## Data on maximum gap near the Fermi level, maximum atomic spin moment and distance to the site's neighbours for point defects in crystals that contain silicon

For each of 8 point defects in crystals that contain silicon, the table gives maximum gap near the Fermi level, maximum atomic spin moment and distance to the site's neighbours. The values come from calculations with r2SCAN, carried out in the unnamed code.

```
crystal   crystal structure                      defect  max. gap near the Fermi level (eV)  max. spin moment of an atom (μB)  mean distance to neighbours (Å)
BaSi2                  Pnma                    6.25% Cl                                 0.3                             0.127                            3.154
MgSiO3                 Cmcm                    8.33% Bi                                 2.9                             0.181                            2.140
ZrSiO4             I4_1/amd   B-doped, cell of 48 atoms                                 4.7                             0.181                            1.481
Bi2SiO5              Cmc2_1  Ga-doped, cell of 32 atoms                                 3.0                             0.185                            1.833
La2Si2O7             P2_1/m                    12.5% Bi                                 2.9                             0.293                            2.083
Si3N4                  P31c  Au-doped, cell of 28 atoms                                 2.1                             0.378                            2.080
SiO2                  I-42d                      25% Li                                 4.1                             0.617                            1.917
Cu2SiS3                  Cc   V-doped, cell of 36 atoms                                 0.8                             1.312                            2.265
```

Across the table, the distance to the site's neighbours ranges from 1.481 Å for B-doped ZrSiO4 to 3.154 Å for BaSi2 with 6.25% Cl. A larger distance to the site's neighbours mostly goes with a smaller maximum gap near the Fermi level in this set. The tendency does not hold in every case. Compare MgSiO3 with 8.33% Bi and Au-doped Si3N4: the former has the larger distance to the site's neighbours (2.140 Å against 2.080 Å), but its maximum gap near the Fermi level is larger (2.9 eV against 2.1 eV). Averaged over the 5 crystals that contain oxygen, the distance to the site's neighbours is 1.891 Å. Over the others it is 2.500 Å.